**Table of distance to the site's neighbours and change in volume per atom for point defects in crystals that contain oxygen**

The following table contains the distance to the site's neighbours and change in volume per atom of 9 point defects in crystals that contain oxygen. None of the values are measured. They were obtained from calculations with RPBE in SIESTA 5.4.2.

| crystal | crystal structure | defect | mean distance to neighbours (Å) | change in volume (%) |
|---|---|---|---|---|
| CrO2 | rutile | 25% Fe | 1.9154 | −1.3 |
| Ba2SrPbO | P4/mmm | 25% Zr, +3.6% biaxial strain in the (001) plane | 2.0797 | −1.6 |
| Ba2Zr7O16 | R-3 | Hf-doped, cell of 25 atoms | 2.1297 | −0.3 |
| Cu2S3O12 | R-3 | Zn-doped, cell of 34 atoms | 2.1439 | 0.0 |
| Zr3HfO8 | Pmm2 | Sb-doped, cell of 24 atoms | 2.1726 | 2.3 |
| Na6PbO5 | I4mm | 5.56% Cd | 2.2463 | 1.8 |
| SnO2 | P4_2/mnm | Bi-doped, cell of 24 atoms | 2.2490 | 3.5 |
| LiAuO | I4/mmm | 12.5% Pb | 2.6161 | 7.1 |
| BaSnO3 | cubic perovskite | 12.5% K | 3.0800 | 0.0 |

In general, the distance to the site's neighbours is larger where the change in volume per atom is larger, with some exceptions. The comparison of Sb-doped Zr3HfO8 with BaSnO3 with 12.5% K runs against this pattern. Although Sb-doped Zr3HfO8 has a larger change in volume per atom (2.3 % versus 0.0 %), its distance to the site's neighbours of 2.1726 Å is smaller than that of BaSnO3 with 12.5% K (3.0800 Å).